For 7 crystals of three elements, we calculated the density, bulk modulus, mean nearest-neighbour distance and band gap with r2SCAN+rVV10, using the unnamed plane-wave code, and the results are collected in the table below.

| crystal | structure | density (g/cm³) | bulk modulus (GPa) | mean nearest-neighbour distance (Å) | band gap (eV) |
|---|---|---|---|---|---|
| HfTiCl8 | P2 | 3.3 | 15 | 2.31 | 2.614 |
| In2SbP | P3m1 | 5.3 | 55 | 2.62 | 0.000 |
| PbSb2O6 | R3 | 7.0 | 59 | 2.04 | 1.714 |
| InCuSe2 | P-4m2 | 5.8 | 64 | 2.46 | 0.000 |
| Ca2PbO4 | Pbam | 6.1 | 122 | 2.21 | 1.944 |
| Mg3ZnO4 | Cmmm | 4.5 | 176 | 2.09 | 4.229 |
| TaAlFe2 | Heusler | 10.6 | 244 | 2.53 | 0.734 |

As a rule, though not without exceptions, a larger mean nearest-neighbour distance goes along with a smaller band gap in this set. An exception is HfTiCl8: its mean nearest-neighbour distance is larger than that of PbSb2O6 (2.31 Å against 2.04 Å), yet its band gap is larger (2.614 eV against 1.714 eV). The largest mean nearest-neighbour distance in the table belongs to In2SbP (2.62 Å), and the smallest belongs to PbSb2O6 (2.04 Å).